Fermi velocity, maximum atomic spin moment and degree of spin polarisation near the Fermi level for a set of crystals of space group R-3m

For 17 crystals of space group R-3m, we collect here the Fermi velocity, maximum atomic spin moment and degree of spin polarisation near the Fermi level as obtained from PBE calculations carried out in VASP 6.6.1.

| crystal | mean Fermi velocity (×10⁵ m/s) | max. spin moment of an atom (μB) | degree of spin polarisation (%) |
|---|---|---|---|
| MnCuTe2 | 7.162 | 3.90 | 61.8 |
| FeW3 | 4.641 | 2.31 | 30.9 |
| MnW3 | 4.352 | 1.69 | 41.8 |
| MnZn3 | 4.107 | 2.86 | 21.2 |
| FePd | 3.695 | 2.93 | 69.9 |
| FeAu | 3.671 | 2.88 | 69.8 |
| CoCu | 3.524 | 1.60 | 64.3 |
| CrPd3 | 3.147 | 1.04 | 24.5 |
| Mn2HN | 3.004 | 1.88 | 16.9 |
| Co3Pd | 2.847 | 1.77 | 72.0 |
| VCoN2 | 2.664 | 1.05 | 39.0 |
| NiAgO2 | 2.290 | 0.72 | 74.4 |
| LaNd | 2.003 | 3.29 | 50.1 |
| KTiS2 | 1.958 | 0.77 | 59.6 |
| NdY | 1.249 | 3.28 | 60.5 |
| PrY | 1.200 | 2.14 | 61.2 |
| LaSm | 1.061 | 5.63 | 64.9 |

The degree of spin polarisation near the Fermi level does not follow the Fermi velocity in any recognizable way across these crystals. The Fermi velocity ranges from 1.061 ×10⁵ m/s for LaSm to 7.162 ×10⁵ m/s for MnCuTe2.